The table lists the estimated Vickers hardness, elastic constant C13 and lattice parameter a of 10 crystals with the wurtzite structure, calculated with PET-OMat-S in UPET 0.3.1.

| crystal | estimated Vickers hardness (GPa) | C13 (GPa) | a (Å) |
|---|---|---|---|
| AlN | 18.6 | 85.71 | 3.130 |
| InN | 8.4 | 76.81 | 3.581 |
| GaN | 17.7 | 70.37 | 3.219 |
| AlAs | 6.1 | 30.14 | 4.049 |
| InP | 4.7 | 27.71 | 4.207 |
| SiGe | 7.8 | 23.79 | 3.949 |
| BP | 23.9 | 23.62 | 3.201 |
| GaAs | 5.7 | 21.55 | 4.057 |
| InSb | 2.9 | 20.93 | 4.688 |
| SiSn | 5.2 | 19.48 | 4.286 |

The lattice parameter a of InSb, 4.688 Å, is the maximum of the set. The minimum, 3.130 Å, belongs to AlN. In most cases the estimated Vickers hardness is lower where the lattice parameter a is larger. For BP and AlN the trend does not hold: BP has the larger lattice parameter a (3.201 Å, 3.130 Å for AlN), and its estimated Vickers hardness of 23.9 GPa is higher than the 18.6 GPa of AlN.